For 15 crystals of space group P3m1 that contain oxygen, the mean nearest-neighbour distance and density were calculated with PBE+D3(BJ) using VASP. The results are collected in the following table.

```
crystal    mean nearest-neighbour distance (Å)  density (g/cm³)
MgBe3O4                                  1.655             2.97
MgZnO2                                   1.980             4.21
LiPO2                                    1.810             2.46
LiNbO2                                   2.060             5.63
Zn3Cu3S5O                                2.141             4.47
AlBiO3                                   2.011             7.12
LaAlO3                                   2.045             5.37
SnTeSeO8                                 1.762             4.34
TiAlO3                                   1.855             3.81
ReSnTeO8                                 1.825             4.88
AuBiO2                                   2.232            10.20
YScO3                                    2.163             4.91
MgHg2SnO5                                2.191             8.28
Ta2SeO3                                  2.178             9.46
ZrMoTeO8                                 1.819             3.97
```

The density ranges from 2.46 g/cm³ for LiPO2 to 10.20 g/cm³ for AuBiO2. A higher density mostly goes together with a larger mean nearest-neighbour distance in this table. Not every pair follows the trend, however. AlBiO3 has a higher density than Zn3Cu3S5O, with 7.12 g/cm³ compared with 4.47 g/cm³, but its mean nearest-neighbour distance of 2.011 Å is smaller than the 2.141 Å of Zn3Cu3S5O.

Calculations of this kind do not establish whether all of these crystals can be synthesised, and some of them exist only on paper.